With PBEsol in GPAW, we calculate the elastic constant C44, mean nearest-neighbour distance and transverse speed of sound of 6 crystals with the zinc-blende structure that contain tellurium and list them below.

| crystal | C44 (GPa) | mean nearest-neighbour distance (Å) | transverse speed of sound (km/s) |
|---|---|---|---|
| BeTe | 50 | 2.429 | 2.81 |
| ZnTe | 33 | 2.624 | 2.06 |
| MnTe | 14 | 2.699 | 1.42 |
| MgTe | 16 | 2.787 | 1.75 |
| CdTe | 20 | 2.801 | 1.57 |
| HgTe | 21 | 2.819 | 1.33 |

- HgTe has the largest mean nearest-neighbour distance in the table, 2.819 Å, and BeTe has the smallest mean nearest-neighbour distance, 2.429 Å.
- Crystals with a larger mean nearest-neighbour distance mostly have a lower transverse speed of sound.
- Compare MgTe and MnTe. The mean nearest-neighbour distance of MgTe is larger, 2.787 Å against 2.699 Å, but its transverse speed of sound is higher: 1.75 km/s against 1.42 km/s.
- In the series ZnTe 2.624 Å, CdTe 2.801 Å, HgTe 2.819 Å, one element moves down a group, and the mean nearest-neighbour distance rises at each step.